## Results for crystals that contain lanthanum: bulk modulus and Young's modulus

I ran PBE calculations in VASP for 14 crystals that contain lanthanum, and the table gives their bulk modulus and Young's modulus.

| crystal | bulk modulus (GPa) | Young's modulus (GPa) |
|---|---|---|
| LaAsO4 (I4_1/amd) | 104.33 | 96 |
| Cs2LaAgCl6 (Fm-3m) | 21.77 | 17 |
| La3InB (Pm-3m) | 45.03 | 59 |
| LaP (rock salt) | 72.65 | 111 |
| LaH2Cl (P6/mmm) | 45.61 | 39 |
| La4Se3S (Pm-3m) | 71.92 | 90 |
| LaAs (NiAs type) | 61.32 | 83 |
| LaSc3 (Fm-3m) | 45.87 | 46 |
| NaLiLa2Se4 (P4/mmm) | 50.03 | 68 |
| LaAs (zinc blende) | 41.92 | 12 |
| Li2LaAl (Heusler) | 40.48 | 63 |
| La2AlGaO6 (R-3) | 170.64 | 204 |
| LaAs (rock salt) | 65.61 | 100 |
| LaTaO4 (Cmmm) | 151.66 | 150 |

Crystals with a higher Young's modulus mostly have a higher bulk modulus as well. An exception to this is Li2LaAl. Its Young's modulus (63 GPa) is higher than that of LaH2Cl (39 GPa), yet its bulk modulus (40.48 GPa) is lower than the 45.61 GPa of LaH2Cl. Of the crystals in the table, La2AlGaO6 has the highest Young's modulus, at 204 GPa, and LaAs (zinc blende) has the lowest Young's modulus, at 12 GPa.